Computed band gaps for crystals of space group Pmn2_1

Calculated with LAK in VASP 6.6.1, the band gaps of 7 crystals of space group Pmn2_1 are summarized in the following table. All calculations were performed on structures relaxed beforehand with PBEsol. Only the mean atomic mass is derived from the formula, not from the calculations.

| crystal | mean atomic mass (u) | band gap (eV) |
|---|---|---|
| ScNbO4 | 33.6 | 3.1 |
| YNbO4 | 41.0 | 3.2 |
| LaNbO4 | 49.3 | 3.3 |
| GaInS2 | 62.2 | 2.0 |
| Pd2SiGe | 78.4 | 0.0 |
| ZrPtSi2 | 85.6 | 0.0 |
| PdPtGe2 | 111.7 | 0.0 |

Across the table, band gap and mean atomic mass broadly move in opposite directions. For LaNbO4 and ScNbO4, the trend does not hold: the band gap is 3.3 eV for LaNbO4 and 3.1 eV for ScNbO4, whereas the mean atomic mass is 49.3 u and 33.6 u, respectively, so the mean atomic mass of LaNbO4 is higher. Moving down the group in the series ScNbO4 3.1 eV, YNbO4 3.2 eV, LaNbO4 3.3 eV, the band gap rises at every step. A mean band gap of 3.2 eV is found for the 3 crystals that contain niobium, and one of 0.5 eV for all others.